Using VASP with HSE06, the maximum gap near the Fermi level and maximum atomic spin moment were calculated for 16 point defects in crystals that contain selenium. The table below shows what came out. These calculations did not relax the structures themselves. The structures had already been relaxed with r2SCAN.

| crystal | crystal structure | defect | max. gap near the Fermi level (eV) | max. spin moment of an atom (μB) |
|---|---|---|---|---|
| MgSe | R3m | P-doped, cell of 24 atoms | 2.525 | 0.3 |
| ZnCd5Se2S4 | Cm | Cd vacancy (site 4 of 5), cell of 23 atoms | 1.613 | 0.3 |
| Ga2Se3 | Cc | Cd-doped, cell of 50 atoms | 1.579 | 0.3 |
| Ga3InSe4 | – | Zn-doped, sheet, cell of 32 atoms | 1.501 | 0.2 |
| MnSbSe2I | C2/m | 25% Sn | 1.486 | 4.5 |
| Cd3Se2S | Cm | Cd vacancy (site 1 of 6), cell of 35 atoms | 1.347 | 0.3 |
| CdSe | wurtzite | 12.5% Ti | 1.137 | 1.6 |
| MnGa2Se4 | I-4 | 10% Ge | 1.054 | 4.5 |
| BiSbTeSe2 | – | P-doped, sheet, cell of 35 atoms | 0.985 | 0.1 |
| GaCuSe2 | I-42d | 12.5% Mo | 0.945 | 0.8 |
| MgMnCr4Se8 | F-43m | Co-doped, cell of 28 atoms | 0.909 | 4.4 |
| ZrPtSe2S2 | – | 8.33% Cl, sheet | 0.761 | 0.2 |
| Cr4AlCuSe8 | F-43m | C interstitial, cell of 29 atoms | 0.743 | 3.2 |
| GaIn5Se6 | – | Ga-on-Se antisite (site 5 of 6), sheet, cell of 36 atoms | 0.737 | 0.2 |
| MoSe2 | – | 25% V, sheet | 0.615 | 1.1 |
| InCuSe2 | I-42d | Ni-doped, cell of 32 atoms | 0.536 | 0.9 |

Sorting the crystals by maximum gap near the Fermi level does not bring any order into the maximum atomic spin moment. In this table, the two properties are not clearly related. Zn-doped Ga3InSe4 and MnSbSe2I with 25% Sn have nearly the same maximum gap near the Fermi level, 1.501 eV and 1.486 eV, but their maximum atomic spin moment differs clearly: 0.2 μB against 4.5 μB.